Mean nearest-neighbour distances of crystals that contain oxygen

The 8 crystals that contain oxygen in the table come with their mean nearest-neighbour distances. These are MACE-MPA-0 results from MACE 0.3.16. The mean atomic mass is not a calculated result. It follows from the formula.

```
crystal,structure,mean nearest-neighbour distance (Å),mean atomic mass (u)
SrRu2PbO6,Imm2,2.115,59.30
La2YScO6,P4/mmm,2.234,50.77
CuAgGeO3,Pmm2,1.921,48.67
Y2O3,P6/mmm,2.314,45.16
BaCO3,C2/m,1.586,39.47
Ba3P6N8O6,P-3,1.737,35.04
CrPO4,Cmcm,1.617,24.49
SrBe3O4,P-62c,1.710,22.33
```

The mean nearest-neighbour distance ranges from 1.586 Å for BaCO3 to 2.314 Å for Y2O3. In this table, mean atomic mass and mean nearest-neighbour distance tend to rise together. SrRu2PbO6 and Y2O3 go against this tendency. SrRu2PbO6 has the higher mean atomic mass (59.30 u against 45.16 u), but its mean nearest-neighbour distance is smaller (2.115 Å against 2.314 Å).